**Defect formation energy, outward shift of the neighbours and maximum shift of a host atom of tantalum vacancies in crystals that contain tantalum, calculated values**

This brief covers 11 tantalum vacancies in crystals that contain tantalum. Their defect formation energy, outward shift of the neighbours and maximum shift of a host atom, as listed in the table, were calculated with r2SCAN in VASP.

```
crystal	crystal structure	defect	defect formation energy (eV)	mean outward shift of neighbours (Å)	max. shift of a host atom (Å)
Ta3CN2	Pmm2	Ta vacancy (site 3 of 4), cell of 23 atoms	6.223	0.140	0.25
Ta2VC3	I4/mmm	Ta vacancy, cell of 29 atoms	4.520	0.039	0.17
KTaO3	cubic perovskite	Ta vacancy, cell of 34 atoms	19.598	0.132	0.17
Ta	bcc	Ta vacancy, cell of 31 atoms	3.000	-0.166	0.17
TaVC2	R-3m	Ta vacancy, cell of 27 atoms	4.047	0.015	0.16
ScTaC2	Pmmn	Ta vacancy, cell of 31 atoms	9.565	0.115	0.16
HfTaNbC3	Imm2	Ta vacancy, cell of 29 atoms	5.359	0.104	0.14
TaNbC2	P2/m	Ta vacancy (site 1 of 2), cell of 23 atoms	4.457	0.058	0.11
TaNbC	P3m1	Ta vacancy, cell of 26 atoms	5.081	0.094	0.09
Hf2Ta3C5	R-3m	Ta vacancy (site 2 of 2), cell of 29 atoms	4.423	0.051	0.07
TaWMo	I4mm	Ta vacancy, cell of 26 atoms	5.224	-0.034	0.04
```

The table shows a tendency for outward shift of the neighbours and defect formation energy to increase together: where the outward shift of the neighbours is larger, the defect formation energy is mostly higher. The tendency does not hold for the Ta vacancy in TaNbC2 and the Ta vacancy in TaWMo. Although the Ta vacancy in TaNbC2 has a larger outward shift of the neighbours (0.058 Å, against -0.034 Å for the Ta vacancy in TaWMo), its defect formation energy of 4.457 eV is lower than the 5.224 eV of the Ta vacancy in TaWMo. Among the crystals listed, the Ta vacancy in KTaO3 has the highest defect formation energy (19.598 eV) and the Ta vacancy in Ta the lowest (3.000 eV). Each defect is taken to be neutral, and the reference for exchanged atoms is the pure elements.